# Table of layer spacing and energy above the bulk for sheets that contain iodine

Please find below the layer spacing and energy above the bulk of 13 sheets that contain iodine, which I calculated with MACE-MPA-0+D3(BJ) in MACE 0.3.16.

| crystal | form | layer spacing (Å) | energy above the bulk (J/m²) |
|---|---|---|---|
| PbI2 | 2 layers | 7.020 | 0.2 |
| HgI2 | 2 layers | 6.046 | 0.2 |
| Mg4I5Br3 | 2 layers | 6.761 | 0.2 |
| CaMg2I6 | 2 layers | 6.869 | 0.2 |
| MgI2 | 4 layers | 6.855 | 0.2 |
| AgI | 2 layers | 6.430 | 0.3 |
| InAgI4 | 2 layers | 6.623 | 0.3 |
| LiAuI4 | 2 layers | 6.280 | 0.3 |
| CrI3 | 2 layers | 6.582 | 0.3 |
| NbIBrO | 2 layers | 7.242 | 0.3 |
| Y2GeI2 | 2 layers | 10.247 | 0.3 |
| NiI2 | 3 layers | 6.507 | 0.3 |
| Sb2SeSI2 | 2 layers | 10.231 | 0.5 |

The layer spacing does not follow the energy above the bulk in any clear way here. The largest layer spacing belongs to Y2GeI2 (10.247 Å), and the smallest layer spacing to HgI2 (6.046 Å).